Calculated maximum zone-centre phonon frequency without LO shift and lattice parameter a for crystals with the half-Heusler structure

Using LDA in Quantum ESPRESSO 7.5, we computed the maximum zone-centre phonon frequency without LO shift and lattice parameter a of 13 crystals with the half-Heusler structure. The table summarizes these results. The mean atomic mass is not a computed result. It follows directly from the chemical formula.

| crystal | max. phonon at Γ, no LO shift (cm⁻¹) | mean atomic mass (u) | a (Å) |
|---|---|---|---|
| MgHF | 1045.05 | 14.8 | 4.799 |
| CoPtSi | 397.99 | 94.0 | 5.403 |
| NbCoSi | 343.10 | 60.0 | 5.533 |
| AlCuIr | 286.90 | 94.2 | 5.583 |
| AlCuAg | 252.67 | 66.1 | 5.763 |
| NbRuSb | 237.94 | 105.2 | 6.087 |
| NbCoSb | 237.02 | 91.2 | 5.858 |
| HfNiSn | 234.87 | 118.6 | 5.994 |
| ZrCoBi | 227.18 | 119.7 | 6.091 |
| ZrPdGe | 226.24 | 90.1 | 6.046 |
| HfPdSn | 197.55 | 134.5 | 6.239 |
| BaMgGe | 179.72 | 78.1 | 7.155 |
| HfPtSn | 176.51 | 164.1 | 6.269 |

The maximum zone-centre phonon frequency without LO shift reaches its maximum of 1045.05 cm⁻¹ for MgHF. Its minimum, 176.51 cm⁻¹, belongs to HfPtSn. In most cases, the crystals with a larger lattice parameter a have a lower maximum zone-centre phonon frequency without LO shift. NbRuSb and HfNiSn form an exception. NbRuSb leads in lattice parameter a, with 6.087 Å against 5.994 Å. Its maximum zone-centre phonon frequency without LO shift is higher nonetheless, with 237.94 cm⁻¹ against 234.87 cm⁻¹. Moving one element down its group gives HfNiSn 234.87 cm⁻¹, HfPdSn 197.55 cm⁻¹, HfPtSn 176.51 cm⁻¹. The maximum zone-centre phonon frequency without LO shift decreases steadily.